# Calculated effective hole mass and effective electron mass for crystals of four elements

For 8 crystals of four elements, effective hole mass and effective electron mass were calculated with LDA, using GPAW. The table gives the results. Geometries were taken from rev-vdW-DF2 relaxations done before these calculations. Mean atomic mass is a property of the formula, not a result of these runs.

| crystal | structure | hole mass (mₑ) | mean atomic mass (u) | electron mass (mₑ) |
|---|---|---|---|---|
| GaAsP2S6 | P2_1 | 0.654 | 39.9 | 0.962 |
| Zn2GePbO4 | P4mm | 0.833 | 59.3 | 0.720 |
| NbReW2S8 | Pmm2 | 0.740 | 75.3 | 0.651 |
| Ge3PbSe3S | Pm | 0.392 | 86.8 | 0.311 |
| GeSnSeS | Pmc2_1 | 0.357 | 75.6 | 0.288 |
| InGe2BiS5 | P3m1 | 1.287 | 69.9 | 0.274 |
| GeBi3SbS7 | P3m1 | 0.368 | 87.1 | 0.225 |
| GeBi2Sb2S7 | P3m1 | 0.390 | 79.9 | 0.205 |

Crystals with a larger effective hole mass mostly have a lower mean atomic mass. Ge3PbSe3S and GeSnSeS go against this. Ge3PbSe3S has the larger effective hole mass (0.392 mₑ against 0.357 mₑ), yet its mean atomic mass is higher: 86.8 u against 75.6 u. Of all entries, InGe2BiS5 shows the largest effective hole mass (1.287 mₑ) and GeSnSeS the smallest (0.357 mₑ). Not all of these crystals need be possible to make, and such calculations do not settle it. Some exist only on paper.